**Crystals of four elements: density of states near the Fermi level and Fermi velocity**

This table lists the density of states near the Fermi level and Fermi velocity of 15 crystals of four elements, calculated with LDA (VWN) in FLEUR. The geometries used here were obtained from an earlier relaxation with PBEsol. The mean atomic mass is determined by the formula and is therefore independent of the method used.

```json
[
  {"crystal": "MnCoRuSi", "structure": "F-43m", "DOS within 0.2 eV of the Fermi level (states/eV per atom)": 0.56, "mean atomic mass (u)": 61, "mean Fermi velocity (×10⁵ m/s)": 1.790},
  {"crystal": "NbVCN", "structure": "R3m", "DOS within 0.2 eV of the Fermi level (states/eV per atom)": 0.43, "mean atomic mass (u)": 42, "mean Fermi velocity (×10⁵ m/s)": 4.615},
  {"crystal": "TiAlCoPt", "structure": "P4mm", "DOS within 0.2 eV of the Fermi level (states/eV per atom)": 0.87, "mean atomic mass (u)": 82, "mean Fermi velocity (×10⁵ m/s)": 2.800},
  {"crystal": "NiRuSiGe", "structure": "P4mm", "DOS within 0.2 eV of the Fermi level (states/eV per atom)": 0.35, "mean atomic mass (u)": 65, "mean Fermi velocity (×10⁵ m/s)": 4.947},
  {"crystal": "MgZnTeSe", "structure": "R3m", "DOS within 0.2 eV of the Fermi level (states/eV per atom)": 0.19, "mean atomic mass (u)": 74, "mean Fermi velocity (×10⁵ m/s)": 4.576},
  {"crystal": "YScGaAu", "structure": "F-43m", "DOS within 0.2 eV of the Fermi level (states/eV per atom)": 0.81, "mean atomic mass (u)": 100, "mean Fermi velocity (×10⁵ m/s)": 3.258},
  {"crystal": "HfTaCN", "structure": "R3m", "DOS within 0.2 eV of the Fermi level (states/eV per atom)": 0.29, "mean atomic mass (u)": 96, "mean Fermi velocity (×10⁵ m/s)": 7.793},
  {"crystal": "TiAlCoRh", "structure": "Pmmm", "DOS within 0.2 eV of the Fermi level (states/eV per atom)": 0.84, "mean atomic mass (u)": 59, "mean Fermi velocity (×10⁵ m/s)": 2.599},
  {"crystal": "MgCrPBr", "structure": "Pmm2", "DOS within 0.2 eV of the Fermi level (states/eV per atom)": 0.41, "mean atomic mass (u)": 47, "mean Fermi velocity (×10⁵ m/s)": 2.786},
  {"crystal": "GaBiSbP", "structure": "Pmm2", "DOS within 0.2 eV of the Fermi level (states/eV per atom)": 0.39, "mean atomic mass (u)": 108, "mean Fermi velocity (×10⁵ m/s)": 5.245},
  {"crystal": "NbAlCoRu", "structure": "P4mm", "DOS within 0.2 eV of the Fermi level (states/eV per atom)": 0.71, "mean atomic mass (u)": 70, "mean Fermi velocity (×10⁵ m/s)": 2.938},
  {"crystal": "TiAlCoCu", "structure": "P4mm", "DOS within 0.2 eV of the Fermi level (states/eV per atom)": 0.72, "mean atomic mass (u)": 49, "mean Fermi velocity (×10⁵ m/s)": 2.966},
  {"crystal": "TiAlCoAg", "structure": "Pmmm", "DOS within 0.2 eV of the Fermi level (states/eV per atom)": 0.91, "mean atomic mass (u)": 60, "mean Fermi velocity (×10⁵ m/s)": 3.054},
  {"crystal": "CoRuSiGe", "structure": "P4mm", "DOS within 0.2 eV of the Fermi level (states/eV per atom)": 0.53, "mean atomic mass (u)": 65, "mean Fermi velocity (×10⁵ m/s)": 3.612},
  {"crystal": "MgAgAuSn", "structure": "F-43m", "DOS within 0.2 eV of the Fermi level (states/eV per atom)": 0.31, "mean atomic mass (u)": 112, "mean Fermi velocity (×10⁵ m/s)": 8.938}
]
```

- MgAgAuSn shows the highest Fermi velocity in the set, 8.938 ×10⁵ m/s, while MnCoRuSi shows the lowest, 1.790 ×10⁵ m/s.
- Across the table, the density of states near the Fermi level mostly falls as the Fermi velocity rises, though not in every case.
- The tendency does not hold for TiAlCoAg and MnCoRuSi. Although the Fermi velocity of TiAlCoAg is higher (3.054 ×10⁵ m/s compared with 1.790 ×10⁵ m/s), its density of states near the Fermi level, 0.91 states/eV per atom, is higher than that of MnCoRuSi, 0.56 states/eV per atom.
- Although their Fermi velocity is almost equal, 2.800 ×10⁵ m/s for TiAlCoPt and 2.786 ×10⁵ m/s for MgCrPBr, the density of states near the Fermi level differs markedly: 0.87 states/eV per atom against 0.41 states/eV per atom.